**Table of net spin moments per atom for crystals that contain lead**

We computed the net spin moments per atom of 13 crystals that contain lead at the r2SCAN level in VASP 6.6.1, and the table gathers the values. All structures were taken from an earlier relaxation with PBEsol. We include the mean atomic mass for reference. It is obtained from the formula, not computed.

| crystal | net moment per atom (μB) | mean atomic mass (u) |
|---|---|---|
| RuPbO4 (Cmmm) | 0.0 | 62.0 |
| ZrCo2PbO6 (P4/mmm) | 0.0 | 51.2 |
| Mn4Pb4As3P (Pmm2) | 0.0 | 108.7 |
| ZnCoCu4Pb2Se8 (Amm2) | 0.1 | 89.0 |
| HfRuPb2O6 (I4/m) | 0.2 | 79.0 |
| ZrRuPb2O6 (I4/m) | 0.2 | 70.3 |
| TaFePb4O8 (Cmmm) | 0.4 | 85.3 |
| CoPb3S4 (Cmmm) | 0.4 | 101.1 |
| Ti2MnPbO6 (R3) | 0.5 | 45.4 |
| MnPbO3 (R3c) | 0.6 | 62.0 |
| MnFePb2O6 (P4/mmm) | 0.7 | 62.1 |
| FeRu2Pb (Heusler) | 1.1 | 116.3 |
| Fe2RuPb (Heusler) | 1.7 | 105.0 |

The mean atomic mass and the net spin moment per atom do not appear to be related in any systematic way here. Of the crystals listed, 4 contain iron. Their net spin moment per atom averages 1.0 μB, against 0.2 μB for the remaining ones. Although their mean atomic mass is nearly identical, 62.0 u for RuPbO4 and 62.1 u for MnFePb2O6, the two differ clearly in net spin moment per atom, with 0.0 μB and 0.7 μB.